Calculated gap between filled and empty levels, maximum shift of a host atom, defect formation energy and outward shift of the neighbours for point defects in crystals that contain sulfur

Using PBE+D3(BJ) in VASP, we computed the gap between filled and empty levels, maximum shift of a host atom, defect formation energy and outward shift of the neighbours of 10 point defects in crystals that contain sulfur. The table summarizes these results.

\begin{tabular}{lrrrrrr}
\hline
crystal & crystal structure & defect & gap between filled and empty levels (eV) & max. shift of a host atom (Å) & defect formation energy (eV) & mean outward shift of neighbours (Å) \\
\hline
Al2SeS & R3m & S vacancy, cell of 27 atoms & 1.099 & 0.269 & 3.9 & -0.237 \\
Sb2S3 & R-3m & S vacancy (3-fold site), −0.5\% biaxial strain in the (0001) plane, cell of 34 atoms & 0.396 & 0.146 & 0.9 & -0.126 \\
TiSn2Se5S & P3m1 & S-on-Se antisite (site 4 of 5), cell of 36 atoms & 0.019 & 0.050 & -0.4 & -0.045 \\
SnSeS & P3m1 & Se-on-Sn antisite (next to 6 Se), cell of 36 atoms & 0.643 & 0.039 & 1.5 & -0.034 \\
W4MoSe5S5 & Cm & S-on-Se antisite (site 4 of 5), cell of 30 atoms & 0.873 & 0.046 & -0.6 & -0.005 \\
WMo3Se4S4 & P3m1 & Mo vacancy (site 1 of 3), cell of 35 atoms & 0.000 & 0.175 & 5.8 & 0.006 \\
ZrHf2Se3S3 & P3m1 & Zr-on-Hf antisite (site 1 of 2), cell of 36 atoms & 0.431 & 0.026 & 0.0 & 0.018 \\
W2Se3S & P3m1 & Se-on-W antisite (next to 6 Se), cell of 24 atoms & 0.000 & 0.164 & 5.0 & 0.083 \\
W4Se5S3 & P3m1 & Se-on-W antisite (site 3 of 4), cell of 36 atoms & 0.000 & 0.185 & 4.9 & 0.134 \\
Sb4Te5S & P1 & Sb vacancy (site 1 of 4), cell of 29 atoms & 0.000 & 0.232 & 1.5 & 0.156 \\
\hline
\end{tabular}

A larger gap between filled and empty levels usually goes with a smaller outward shift of the neighbours in this set. The S-on-Se antisite in W4MoSe5S5 and the S vacancy in Sb2S3 run against this trend. The S-on-Se antisite in W4MoSe5S5 has the larger gap between filled and empty levels (0.873 eV against 0.396 eV). Yet its outward shift of the neighbours is larger (−0.005 Å against −0.126 Å).

Defect energies are for neutral defects. Atoms are exchanged with the pure elements.